### Results for films that contain lithium: band gap, ionisation energy and electron affinity

This table holds the calculated band gap, ionisation energy and electron affinity of 7 films that contain lithium. The calculations were done in Quantum ESPRESSO at the PBEsol level. The crystal structures had been relaxed with PBE before these calculations.

```
crystal           crystal structure    film  band gap (eV)  ionisation energy (eV)  electron affinity (eV)
Li3LaSeC(11-20)                P3m1   6.1 Å          0.948                    3.20                   2.255
Li2O(111)              antifluorite   8.0 Å          2.963                    3.98                   1.015
Li2ZnCdP2(11-20)                R3m   8.4 Å          1.036                    4.24                   3.203
Li2S(111)              antifluorite   6.6 Å          3.550                    4.76                   1.212
LiSbSe2(010)                     Cm  11.4 Å          0.617                    5.03                   4.412
LiNO2(110)                     Imm2  13.9 Å          2.012                    6.25                   4.234
LiAgF2(110)                   I-42d   9.2 Å          1.777                    6.26                   4.480
```

Of all crystals here, Li2O(111) comes out with the smallest electron affinity, 1.015 eV. At the other end is LiAgF2(110), with 4.480 eV. On the whole, a larger electron affinity tends to come with a higher ionisation energy. An exception: Li3LaSeC(11-20) has an electron affinity of 2.255 eV and Li2O(111) one of 1.015 eV, so the electron affinity of Li3LaSeC(11-20) is larger. Even so, the ionisation energy of Li3LaSeC(11-20) (3.20 eV) is lower than that of Li2O(111) (3.98 eV).